The table below lists the Young's modulus, longitudinal speed of sound and minimum optical phonon frequency of 13 crystals that contain germanium, calculated with PET-OMat-S in UPET 0.3.1.

```
crystal,structure,Young's modulus (GPa),longitudinal speed of sound (km/s),min. optical phonon at Γ (cm⁻¹)
Si4GeSn2C5,Pm,243.54,7.54,100.79
MnGeO3,R3c,229.56,7.13,155.00
CaSiGe,R3m,98.11,5.70,140.77
V2GeSnH2,Pmm2,183.06,5.64,92.34
PdRu3Ge4,Pm,194.90,5.28,87.14
CoWGe,P-62m,248.16,5.23,75.81
ZrTiSiGe,Pmmm,79.96,5.11,-32.85
CoPdGe,P4/nmm,127.61,4.80,94.38
PtIrGe,half-Heusler,186.50,4.34,153.88
Si5GePb2,Cmm2,76.85,4.34,39.23
CaCu2GeSe4,I-42m,38.21,3.75,46.85
CrGeTe2,P-3m1,62.23,3.72,50.14
ZrGe5Pb4,I-4,15.12,2.67,23.77
```

The Young's modulus ranges from 15.12 GPa for ZrGe5Pb4 to 248.16 GPa for CoWGe. In most cases, a higher longitudinal speed of sound is accompanied by a higher Young's modulus. CaSiGe departs from this tendency: its longitudinal speed of sound is higher than that of CoWGe (5.70 km/s against 5.23 km/s), yet its Young's modulus is lower (98.11 GPa against 248.16 GPa).

The negative entries in the table below are to be read as imaginary frequencies, which show that the structure, as given, is not dynamically stable.